The table lists the mean nearest-neighbour distance and density of 14 crystals of space group I4/mmm. All values were calculated with PBEsol in Quantum ESPRESSO 7.5.

```
crystal        mean nearest-neighbour distance (Å)  density (g/cm³)
Hf4As4C                                     2.4852              7.5
Hf4P4C                                      2.4257              6.7
HfSn2O6                                     2.1948              8.7
VO2                                         1.7611              2.0
ScZn2                                       2.7040              6.0
Nb7W                                        2.8096             10.0
SrCa2F6                                     2.3789              3.7
LaSi2                                       2.4714              4.4
HfTa2O6                                     2.1479             11.4
ZrAu2                                       2.8814             14.7
Fe                                          2.3942              9.1
Cs2AlInBr4Cl2                               2.7703              4.0
Hf3Nb2S10                                   2.6174              6.2
Hf4TiN5                                     2.1883             12.5
```

At 14.7 g/cm³, the density of ZrAu2 is the highest in the set. At 2.0 g/cm³, that of VO2 is the lowest. Within this table, the mean nearest-neighbour distance and the density show no evident correlation. Nb7W and Cs2AlInBr4Cl2 have nearly the same mean nearest-neighbour distance, 2.8096 Å and 2.7703 Å. Their densities differ clearly, at 10.0 g/cm³ and 4.0 g/cm³.